This table covers 6 crystals of space group Pm. Their band gaps come from PBE+D3 calculations run in CP2K. All calculations use structures previously relaxed with PBE. Of the quantities shown, the mean atomic mass is the one set by the formula alone.

| crystal | mean atomic mass (u) | band gap (eV) |
|---|---|---|
| AlGa4In3Sb8 | 101.53 | 0.00 |
| Al2Ga2Sb3As | 79.20 | 0.23 |
| AlGa4In3As8 | 78.11 | 0.00 |
| AlGa4In3P8 | 56.13 | 0.97 |
| AlGa4In3N8 | 47.65 | 0.64 |
| Al4Ga4AsN7 | 34.99 | 0.00 |

Replacing one element by the next heavier one in its group does not shift the band gap steadily: AlGa4In3N8 0.64 eV, AlGa4In3P8 0.97 eV, AlGa4In3As8 0.00 eV, AlGa4In3Sb8 0.00 eV. Sorting by the mean atomic mass leaves the band gap without a clear pattern. Split by whether they contain arsenic, the crystals differ in mean band gap: 0.08 eV for those 3, 0.54 eV for the others.

With PBE+D3, calculated band gaps tend to be smaller than measured.